### Crystals of space group P2_1/m compared by effective hole mass, density, band gap and mean nearest-neighbour distance

The table lists the effective hole mass, density, band gap and mean nearest-neighbour distance of 8 crystals of space group P2_1/m. All values were calculated with PBEsol in Quantum ESPRESSO 7.5. With PBEsol, calculated band gaps usually fall short of measured ones.

<table>
<tr><th>crystal</th><th>hole mass (mₑ)</th><th>density (g/cm³)</th><th>band gap (eV)</th><th>mean nearest-neighbour distance (Å)</th></tr>
<tr><td>TaVS5</td><td>1.11</td><td>3.615</td><td>0.5</td><td>2.1812</td></tr>
<tr><td>PbSO3</td><td>2.90</td><td>6.590</td><td>3.3</td><td>1.7505</td></tr>
<tr><td>CaPbF4</td><td>2.68</td><td>6.340</td><td>4.8</td><td>2.3281</td></tr>
<tr><td>MgSnO2</td><td>1.20</td><td>4.577</td><td>1.7</td><td>2.0357</td></tr>
<tr><td>La2Si2O7</td><td>1.87</td><td>4.596</td><td>4.9</td><td>1.7620</td></tr>
<tr><td>RbHO</td><td>1.87</td><td>3.452</td><td>3.2</td><td>1.5747</td></tr>
<tr><td>Si2SnN4</td><td>1.27</td><td>4.437</td><td>2.2</td><td>1.7719</td></tr>
<tr><td>Y2O3</td><td>1.17</td><td>5.580</td><td>2.8</td><td>2.2414</td></tr>
</table>

Crystals with a larger effective hole mass mostly have a larger band gap as well. The tendency has exceptions. PbSO3 has a larger effective hole mass than La2Si2O7, at 2.90 mₑ against 1.87 mₑ. Yet its band gap is smaller, at 3.3 eV against 4.9 eV. The effective hole mass is largest for PbSO3, with 2.90 mₑ. It is smallest for TaVS5, with 1.11 mₑ.